**Computed volume per atom, minimum direct gap and minimum optical phonon frequency of selected crystals that contain phosphorus**

The volume per atom, minimum direct gap and minimum optical phonon frequency in this table were calculated for 12 crystals that contain phosphorus with rev-vdW-DF2. The calculations were run in CP2K 2026.2.

```
crystal	volume per atom (Å³)	minimum direct gap (eV)	min. optical phonon at Γ (cm⁻¹)
Sr2ZnP2 (I4/mmm)	29.558	0.82	47.5
AlPS4 (P-42c)	24.115	2.65	67.9
B3As2P (Imm2)	13.200	1.92	181.6
SrP2C (R-3m)	30.545	0.93	114.7
Al2AsP (P-4m2)	22.081	1.51	118.3
B2SbP (R3m)	15.100	1.39	149.9
B3AsP2 (Imm2)	12.432	1.90	220.6
Al3SbAsP (Imm2)	24.611	1.17	73.0
CdGeP2 (I-42d)	23.240	0.53	53.7
Ba2TlPCl2 (P-6m2)	35.169	0.49	23.9
BaLiP (P-6m2)	25.199	0.62	113.3
Al2SbP (P-4m2)	25.137	0.65	97.2
```

At 220.6 cm⁻¹, the minimum optical phonon frequency of B3AsP2 is the highest listed here. The lowest value, 23.9 cm⁻¹, is that of Ba2TlPCl2. Crystals with a higher minimum optical phonon frequency mostly have a smaller volume per atom. Not every pair follows the pattern. For SrP2C and CdGeP2, the minimum optical phonon frequencies are 114.7 cm⁻¹ and 53.7 cm⁻¹, so SrP2C has the higher minimum optical phonon frequency, yet the volumes per atom are 30.545 Å³ and 23.240 Å³, and the volume per atom of SrP2C is the larger one. For the 3 crystals in the table that contain boron, the mean minimum optical phonon frequency comes to 184.0 cm⁻¹. The remaining crystals have a mean of 78.8 cm⁻¹.